Below are calculated values of the band gaps for 9 crystals of three elements, obtained with RS-DDH in VASP. All structures were relaxed with r2SCAN before these calculations. The mean atomic mass needs no calculation, as it follows from the formula alone.

| crystal | structure | band gap (eV) | mean atomic mass (u) |
|---|---|---|---|
| AlSiP | P3m1 | 1.573 | 28.7 |
| TiGe3O8 | P-4m2 | 7.893 | 32.8 |
| SrTiO3 | cubic perovskite | 3.470 | 36.7 |
| Ba2ZrO4 | I4/mmm | 5.306 | 61.4 |
| Ba3PdO4 | I4/mmm | 3.905 | 72.8 |
| Ba2HfO4 | I4/mmm | 5.595 | 73.9 |
| Ba3PtO4 | I4/mmm | 3.318 | 83.9 |
| HfPbO3 | cubic perovskite | 3.602 | 86.7 |
| BaSrTe2 | R-3m | 2.677 | 120.0 |

No consistent trend links the mean atomic mass to the band gap in these data. The band gap is largest for TiGe3O8 (7.893 eV) and smallest for AlSiP (1.573 eV).